### The formation energy, volume per atom and density of crystals of three elements

For 13 crystals of three elements, the formation energy, volume per atom and density were calculated with PBEsol using VASP 6.6.1, and the results are collected in the following table.

| crystal | formation energy (eV/atom) | volume per atom (Å³) | density (g/cm³) |
|---|---|---|---|
| Au6Si2B (P-62m) | 0.229 | 16.1 | 14.3 |
| ZrTaC2 (C2/m) | -0.835 | 11.8 | 10.4 |
| Ta3V7C6 (P-62m) | -0.289 | 10.2 | 9.9 |
| MnPtP (half-Heusler) | -0.221 | 16.1 | 9.7 |
| TaSn2B (P3m1) | 0.479 | 20.3 | 8.8 |
| Nb6ZnNi (Pm-3) | -0.035 | 16.2 | 8.7 |
| Nb3Al7Pt2 (Fmmm) | -0.360 | 15.6 | 7.6 |
| Nb4AlN3 (P6_3/mmc) | -1.018 | 12.2 | 7.5 |
| LaNbC2 (R-3m) | -0.184 | 14.2 | 7.5 |
| ScNbP2 (Pmc2_1) | -1.008 | 15.5 | 5.3 |
| Zr3Al3C5 (P6_3/mmc) | -0.607 | 12.0 | 5.2 |
| ZrSiO4 (P-4m2) | -2.701 | 10.0 | 5.1 |
| Sc2H2C (I-4m2) | -0.240 | 16.7 | 2.1 |

As a rule, though not without exceptions, the crystals whose volume per atom is larger are also those whose formation energy is higher. The comparison of ScNbP2 with Ta3V7C6 runs against this pattern. Although ScNbP2 has a larger volume per atom (15.5 Å³ versus 10.2 Å³), its formation energy of -1.008 eV/atom is lower than that of Ta3V7C6 (-0.289 eV/atom).